Computed values of electron affinity and minimum direct gap for films with (001) faces

Calculated values of electron affinity and minimum direct gap are given below for 16 films with (001) faces. All were obtained with PBEsol using GPAW.

\begin{tabular}{lrrrr}
\hline
crystal & crystal structure & film & electron affinity (eV) & minimum direct gap (eV) \\
\hline
BaBr2(001) & Pnma & 14.8 Å & 1.895 & 4.37 \\
RbBr(001) & rock salt & 13.6 Å & 1.607 & 4.26 \\
ZrO2(001) & P4\_2/mnm & 9.7 Å & 2.237 & 3.84 \\
Sc2SnO5(001) & – & 10 Å, O at the surface & 2.146 & 3.51 \\
LiAgCl2(001) & – & 11 Å, Li at the surface & 3.319 & 3.25 \\
ScTaO4(001) & P2\_1 & 15.4 Å & 1.254 & 3.25 \\
HfGeO4(001) & P2/c & 7.4 Å & 3.161 & 2.61 \\
TiO2(001) & Pbcn & 4.9 Å & 4.479 & 2.53 \\
CaSe(001) & rock salt & 11.8 Å & 2.730 & 2.08 \\
AlNO4(001) & P2\_1 & 7.9 Å & 6.345 & 1.84 \\
ScAlN2(001) & I4\_1/amd & 6.3 Å & 2.409 & 1.45 \\
Mg3Zn2O5(001) & Immm & 22.5 Å & 2.926 & 1.39 \\
CdBiS2Cl(001) & Pnma & 6.3 Å & 4.389 & 1.06 \\
InSe(001) & Pnnm & 6.2 Å & 4.694 & 0.73 \\
SiGe(001) & Pmma & 22.2 Å, H-capped & 3.899 & 0.59 \\
SiGeSn(001) & C2/m & 10.7 Å, H-capped & 4.033 & 0.18 \\
\hline
\end{tabular}

The minimum direct gap ranges from 0.18 eV for SiGeSn(001) to 4.37 eV for BaBr2(001). The minimum direct gap is mostly smaller where the electron affinity is larger. This tendency is not followed by AlNO4(001) and SiGe(001). Although AlNO4(001) has the larger electron affinity (6.345 eV against 3.899 eV), its minimum direct gap is larger (1.84 eV against 0.59 eV). The tendency is likewise not followed by LiAgCl2(001) and ScAlN2(001). The larger electron affinity is found for LiAgCl2(001) (3.319 eV, compared with 2.409 eV for ScAlN2(001)), while the minimum direct gap of LiAgCl2(001), 3.25 eV, is larger than that of ScAlN2(001), 1.45 eV. Averaged over the 3 crystals that contain germanium, the minimum direct gap is 1.13 eV. For the other crystals the average is 2.58 eV.